Table of density, mean nearest-neighbour distance and band gap for crystals that contain indium

This table collects calculated density, mean nearest-neighbour distance and band gap for 6 crystals that contain indium, obtained with r2SCAN in VASP. The mean atomic mass is given by the composition and needs no calculation.

| crystal | mean atomic mass (u) | density (g/cm³) | mean nearest-neighbour distance (Å) | band gap (eV) |
|---|---|---|---|---|
| InCu6Sn (P4/mmm) | 77 | 9.2 | 2.70 | 0.000 |
| InPbS2 (P4/mmm) | 97 | 6.5 | 2.91 | 0.000 |
| AlInO3 (R-3) | 38 | 6.0 | 1.93 | 3.323 |
| Y2Sc2InN5 (Immm) | 45 | 5.8 | 2.31 | 1.024 |
| AlIn3As4 (Amm2) | 84 | 5.2 | 2.55 | 0.564 |
| Al2In2SbAs2P (Pm) | 73 | 4.6 | 2.49 | 0.594 |

Most crystals with a larger mean nearest-neighbour distance show a smaller band gap.